Calculations with PBEsol+D3(BJ) in SIESTA provided the band gaps for the 6 crystals of space group R3m in the following table. The crystal structures were relaxed with LDA before these calculations. The column of mean atomic mass derives from the chemical formula rather than from the calculations.

| crystal | mean atomic mass (u) | band gap (eV) |
|---|---|---|
| AlGa4N5 | 37.6 | 2.3 |
| MgZn4S5 | 44.6 | 2.6 |
| AlGa4P5 | 46.1 | 1.4 |
| Al2In3AsP4 | 59.7 | 0.9 |
| AlGa4As5 | 68.0 | 0.9 |
| AlGa4Sb5 | 91.5 | 0.4 |

For band gap, the extremes are MgZn4S5 with 2.6 eV and AlGa4Sb5 with 0.4 eV. Crystals with a larger band gap mostly have a lower mean atomic mass. For MgZn4S5 and AlGa4N5, the tendency is reversed. Although MgZn4S5 has the larger band gap (2.6 eV against 2.3 eV), its mean atomic mass of 44.6 u is higher than that of AlGa4N5, 37.6 u. Down one group of the periodic table, with all else unchanged, the band gap decreases at every step: AlGa4N5 2.3 eV, AlGa4P5 1.4 eV, AlGa4As5 0.9 eV, AlGa4Sb5 0.4 eV.